Comparison of films that contain oxygen by surface energy and mean nearest-neighbour distance

Listed are 11 films that contain oxygen together with their surface energy and mean nearest-neighbour distance. The numbers come from calculations with MACE-MPA-0, run in MACE 0.3.16.

\begin{tabular}{lrrrr}
\hline
crystal & crystal structure & film & surface energy (J/m²) & mean nearest-neighbour distance (Å) \\
\hline
TiTaO4(010) & Cmmm & 10.2 Å & 0.5 & 1.9705 \\
Al4SiO8(001) & C2/m & 7.4 Å & 1.4 & 1.7887 \\
Na2SO4(001) & Fddd & 12.5 Å & 0.3 & 1.7410 \\
ZrO2(100) & C2/m & 19.0 Å & 0.8 & 2.0286 \\
HfTiO4(100) & Pmma & 3.9 Å & 0.6 & 1.9170 \\
Rh2O3(0001) & R-3c & 18.7 Å & 0.8 & 2.0122 \\
BaO2(001) & I4/mmm & 13.5 Å & 0.4 & 1.8734 \\
LiGaO2(11-20) & R-3m & 8.7 Å & 1.4 & 1.9693 \\
ZnO(110) & zinc blende & 4.8 Å & 1.0 & 1.9229 \\
ZnCdO2(11-20) & P3m1 & 5.2 Å & 0.7 & 1.9912 \\
YAlO3(11-20) & R-3c & 7.9 Å & 1.2 & 1.9454 \\
\hline
\end{tabular}

In this table the surface energy and the mean nearest-neighbour distance show no clear relation to each other. Of all entries, ZrO2(100) has the largest mean nearest-neighbour distance (2.0286 Å) and Na2SO4(001) has the smallest mean nearest-neighbour distance (1.7410 Å).